The following table holds the band gap, electron affinity and ionisation energy of 11 films with (001) faces. All values come from calculations with PBEsol in VASP.

\begin{tabular}{lrrrrr}
\hline
crystal & crystal structure & film & band gap (eV) & electron affinity (eV) & ionisation energy (eV) \\
\hline
Ge(001) & P4\_32\_12 & 10.5 Å, H-capped & 1.15 & 3.9 & 5.05 \\
ZrTiO4(001) & P2/c & 7.6 Å & 2.43 & 3.7 & 6.17 \\
TiWO4(001) & P2\_1/c & 4.9 Å & 0.34 & 4.5 & 4.79 \\
Si(001) & diamond & 14.9 Å, H-capped & 0.85 & 4.0 & 4.87 \\
KVSe2(001) & C2/c & 5.2 Å & 0.23 & 3.7 & 3.96 \\
Zr3Se2O4(001) & – & 8 Å, Se at the surface & 0.77 & 5.1 & 5.86 \\
TiO2(001) & – & 7 Å, Ti at the surface & 1.54 & 4.2 & 5.70 \\
AgCl(001) & – & 8 Å, Ag at the surface & 0.97 & 4.4 & 5.38 \\
CdSb(001) & Pbca & 4.3 Å & 0.93 & 3.5 & 4.45 \\
Na3AsS4(001) & I-43m & 17.5 Å & 1.57 & 4.4 & 5.93 \\
K3SbS4(001) & I-43m & 7.7 Å & 2.26 & 3.6 & 5.85 \\
\hline
\end{tabular}

Sorting by band gap, we find that the ionisation energy mostly rises along with it. A case that does not fit is the comparison of Ge(001) (band gap 1.15 eV, ionisation energy 5.05 eV) with Zr3Se2O4(001) (band gap 0.77 eV, ionisation energy 5.86 eV), where the larger band gap is accompanied by a lower ionisation energy. ZrTiO4(001) has the highest ionisation energy in the table (6.17 eV), and KVSe2(001) has the lowest ionisation energy (3.96 eV).